Below are 13 films with (001) faces with their minimum direct gap, electron affinity and ionisation energy. All values were calculated with PBE0@PBE using GPAW 26.7.0. The geometries come from a prior relaxation with PBEsol.

<table>
<tr><th>crystal</th><th>crystal structure</th><th>film</th><th>minimum direct gap (eV)</th><th>electron affinity (eV)</th><th>ionisation energy (eV)</th></tr>
<tr><td>Zr3Se2O4(001)</td><td>–</td><td>8 Å, Se at the surface</td><td>3.0</td><td>4.2</td><td>6.7</td></tr>
<tr><td>Ir2SbAsS2(001)</td><td>P2_1</td><td>17.7 Å</td><td>1.8</td><td>4.1</td><td>5.8</td></tr>
<tr><td>SiO2(001)</td><td>P4_32_12</td><td>4.6 Å</td><td>4.4</td><td>3.9</td><td>8.3</td></tr>
<tr><td>MgGeO3(001)</td><td>C2/c</td><td>7.6 Å</td><td>4.5</td><td>3.9</td><td>8.3</td></tr>
<tr><td>Si3Ge(001)</td><td>P2/m</td><td>20.1 Å, H-capped</td><td>1.8</td><td>3.2</td><td>5.0</td></tr>
<tr><td>Al2O3(001)</td><td>C2/m</td><td>21.9 Å</td><td>5.4</td><td>3.0</td><td>8.3</td></tr>
<tr><td>La2CdSnO6(001)</td><td>P2_1/c</td><td>6.0 Å</td><td>4.2</td><td>2.7</td><td>6.9</td></tr>
<tr><td>AgAsO2(001)</td><td>C2</td><td>18.9 Å</td><td>4.5</td><td>2.2</td><td>6.5</td></tr>
<tr><td>TaAlO4(001)</td><td>C2/m</td><td>18.5 Å</td><td>6.6</td><td>2.1</td><td>8.5</td></tr>
<tr><td>ZrO2(001)</td><td>Pnma</td><td>6.5 Å</td><td>6.5</td><td>2.0</td><td>8.2</td></tr>
<tr><td>LaNbO4(001)</td><td>I4_1/a</td><td>11.5 Å</td><td>6.7</td><td>1.8</td><td>8.4</td></tr>
<tr><td>AlN(001)</td><td>rock salt</td><td>8.1 Å</td><td>5.1</td><td>0.9</td><td>6.0</td></tr>
<tr><td>Ba2HfO4(001)</td><td>I4/mmm</td><td>20.0 Å</td><td>4.9</td><td>0.5</td><td>5.3</td></tr>
</table>

The largest electron affinity in the table belongs to Zr3Se2O4(001) (4.2 eV), the smallest to Ba2HfO4(001) (0.5 eV). Electron affinity and minimum direct gap tend to move in opposite directions in this table. Compare TaAlO4(001) with Ba2HfO4(001): electron affinity 2.1 eV against 0.5 eV, minimum direct gap 6.6 eV against 4.9 eV. The electron affinity of TaAlO4(001) is larger, yet its minimum direct gap is larger. MgGeO3(001) has a larger electron affinity than La2CdSnO6(001) (3.9 eV against 2.7 eV), yet a larger minimum direct gap (4.5 eV against 4.2 eV). This pair is a further exception.